Below are density, Young's modulus and transverse speed of sound for 12 crystals that contain oxygen. Every value comes from MACE-MPA-0 calculations done in MACE.

```
crystal     structure  density (g/cm³)  Young's modulus (GPa)  transverse speed of sound (km/s)
Ba2LaTi3O8     P4/mmm             5.95                 188.99                             3.530
CdCuGeO4       Pmc2_1             6.43                 100.85                             2.419
YGa2BiO6           R3             7.26                 143.52                             2.752
Sc2GeSnO7          Cm             4.30                 115.10                             3.165
Li2ZrMoO6          R3             4.38                 143.31                             3.606
Zr2HfO           C2/c             8.70                 153.08                             2.575
BaNaCePO6       F-43m             5.47                 120.25                             2.852
KScNb2O6         Amm2             4.50                 145.06                             3.489
Sc3InO6            Pc             4.84                 201.68                             4.011
AlInCdO4          R3m             5.95                 115.15                             2.661
Si3CO8             P1             2.11                  71.49                             3.692
KNb2BiO6        Fm-3m             6.48                 168.28                             3.136
```

The highest transverse speed of sound in the table belongs to Sc3InO6 (4.011 km/s), the lowest transverse speed of sound to CdCuGeO4 (2.419 km/s). Sorting by density roughly reverses the order by transverse speed of sound, with a higher density usually meaning a lower transverse speed of sound. Compared with Sc2GeSnO7, Sc3InO6 has a higher density, 4.84 g/cm³ against 4.30 g/cm³, and nevertheless a higher transverse speed of sound, 4.011 km/s against 3.165 km/s. Those that contain scandium, 3 in number, average a transverse speed of sound of 3.555 km/s. For the other crystals the mean is 3.025 km/s. CdCuGeO4 and KNb2BiO6 have nearly the same density (6.43 g/cm³ and 6.48 g/cm³), but their transverse speed of sound differs clearly: 2.419 km/s against 3.136 km/s.

Calculations of this type leave open whether all these crystals can be made, and a number of them exist only on paper.